The table lists the surface energy and density of states near the Fermi level of 10 films that contain nickel. All values were calculated with PBE in CP2K.

| crystal | crystal structure | film | surface energy (J/m²) | DOS within 0.2 eV of the Fermi level (states/eV per atom) |
|---|---|---|---|---|
| Al4Ni3(001) | C2/m | 13.7 Å | 1.436 | 0.550 |
| NiPtSiGe(100) | Pmn2_1 | 5.4 Å | 1.438 | 0.567 |
| NbNi3(100) | I4/mmm | 5.5 Å | 2.546 | 1.191 |
| Al3Ni2Cu2(001) | C2/m | 5.9 Å | 1.759 | 0.525 |
| NiB(001) | Cmcm | 7.5 Å | 2.551 | 0.372 |
| Al3CoNiAg(11-20) | P3m1 | 8.4 Å | 1.295 | 0.611 |
| Al3Ni2(10-10) | P-3m1 | 3.5 Å | 2.150 | 0.713 |
| NiPdSiGe(010) | Pmn2_1 | 11.5 Å | 1.288 | 0.539 |
| Al2NiRu(110) | P4/mmm | 6.3 Å | 1.942 | 0.500 |
| NiPtSn2(010) | Pnnm | 10.6 Å | 0.957 | 0.533 |

The surface energy is highest for NiB(001), 2.551 J/m², and lowest for NiPtSn2(010), 0.957 J/m². The density of states near the Fermi level does not predict the surface energy here. No clear tendency is visible. Same density of states near the Fermi level, nearly: 0.525 states/eV per atom for Al3Ni2Cu2(001), 0.533 states/eV per atom for NiPtSn2(010). The surface energy, however, is 1.759 J/m² and 0.957 J/m².